This table holds surface energy, density of states near the Fermi level and work function for 6 films that contain titanium, each obtained from r2SCAN+SOC calculations run in the unnamed plane-wave code.

| crystal | crystal structure | film | surface energy (J/m²) | DOS within 0.2 eV of the Fermi level (states/eV per atom) | work function (eV) |
|---|---|---|---|---|---|
| TiRu2Si(110) | Heusler | 10.5 Å | 2.700 | 0.4 | 4.332 |
| Hf2TiCN2(001) | I4/mmm | 6.9 Å | 1.207 | 0.3 | 2.183 |
| HfTi4N4(001) | I4/m | 8.4 Å | 1.620 | 0.5 | 2.767 |
| Ti3Sn(10-11) | P6_3/mmc | 10.3 Å | 1.985 | 1.2 | 3.487 |
| TiMo8(100) | I4/mmm | 9.4 Å | 3.636 | 0.8 | 4.101 |
| TiMo(010) | Cmmm | 9.3 Å | 2.329 | 1.1 | 4.708 |

The surface energy and the work function tend to increase together across the table. The trend breaks for TiMo8(100) and TiMo(010). Although the surface energy of TiMo8(100) is higher, at 3.636 J/m² against 2.329 J/m², its work function of 4.101 eV is smaller than the 4.708 eV of TiMo(010).